Here we collect 14 crystals of space group Fd-3m and their density and maximum zone-centre phonon frequency without LO shift. Every value was calculated with PET-OMat-S, using UPET.

| crystal | density (g/cm³) | max. phonon at Γ, no LO shift (cm⁻¹) |
|---|---|---|
| NaAu | 8.9 | 189.48 |
| MgCd | 5.2 | 208.22 |
| MgZn | 4.1 | 258.39 |
| MgAl | 2.2 | 261.14 |
| LiCd | 5.2 | 305.06 |
| LiZn | 4.1 | 391.00 |
| RbOs2S6 | 4.9 | 436.86 |
| LiRhO2 | 6.0 | 502.61 |
| RbMo2O6 | 4.4 | 505.12 |
| RbRu2O6 | 4.9 | 621.73 |
| Gd2Ti2O7 | 6.4 | 734.45 |
| Mg2Re2O7 | 6.8 | 737.71 |
| Sc2Si2O7 | 4.2 | 839.83 |
| Al2Si2O7 | 3.9 | 945.89 |

The highest density in the table belongs to NaAu (8.9 g/cm³), the lowest density to MgAl (2.2 g/cm³). The density and the maximum zone-centre phonon frequency without LO shift show no obvious trend against each other in this set.